The table lists the density of states near the Fermi level, mean nearest-neighbour distance and work function of 8 films that contain zinc, all calculated with LDA in VASP.

```
crystal            crystal structure                     film  DOS within 0.2 eV of the Fermi level (states/eV per atom)  mean nearest-neighbour distance (Å)  work function (eV)
Zn3Al8In4Pt3(100)                  –   9 Å, In at the surface                                                      0.484                                 2.55               4.457
ZnAl4Pt(100)                       –   9 Å, Al at the surface                                                      0.407                                 2.50               4.264
ZnCu3(11-20)                    R-3m                    7.6 Å                                                      0.288                                 2.43               4.579
ZnCu(11-20)                     R-3m                    7.8 Å                                                      0.282                                 2.46               4.375
MnZnSe2(001)                       –  10 Å, Zn at the surface                                                      0.493                                 2.55               4.543
TmZn(110)                  CsCl type                    4.9 Å                                                      5.396                                 2.86               3.376
Zn3Al8Tl4Pt3(100)                  –   9 Å, Tl at the surface                                                      0.458                                 2.55               4.313
Zn3Al8Ga4Pt3(100)                  –   9 Å, Ga at the surface                                                      0.368                                 2.51               4.402
```

The density of states near the Fermi level ranges from 0.282 states/eV per atom for ZnCu(11-20) to 5.396 states/eV per atom for TmZn(110). The density of states near the Fermi level and the mean nearest-neighbour distance mostly rise together in this table. One exception involves ZnAl4Pt(100) and Zn3Al8Ga4Pt3(100). Although ZnAl4Pt(100) has the higher density of states near the Fermi level, with 0.407 states/eV per atom against 0.368 states/eV per atom, its mean nearest-neighbour distance of 2.50 Å is smaller than that of Zn3Al8Ga4Pt3(100), 2.51 Å.